This section treats 10 crystals of two elements. The table gives their Young's modulus and transverse speed of sound, each computed with r2SCAN+rVV10 in VASP.

```
crystal             Young's modulus (GPa)  transverse speed of sound (km/s)
NbC (rock salt)                     509.7                               5.2
TaSi2 (P6_222)                      376.5                               4.2
RuP2 (Pnnm)                         371.3                               5.0
ScN (NiAs type)                     332.3                               5.7
MnPt3 (Cu3Au type)                  266.1                               2.4
GeSe (rock salt)                    118.6                               2.9
VTe2 (Pa-3)                         108.1                               2.6
SnS (NiAs type)                      59.6                               2.1
SnS2 (I-42d)                         28.3                               1.7
Cu2O (Pn-3m)                         10.8                               0.8
```

Crystals with a higher Young's modulus mostly have a higher transverse speed of sound as well. TaSi2 and ScN depart from the trend. With a Young's modulus of 376.5 GPa, TaSi2 exceeds ScN (332.3 GPa), yet the transverse speed of sound of TaSi2, 4.2 km/s, is lower than that of ScN, 5.7 km/s.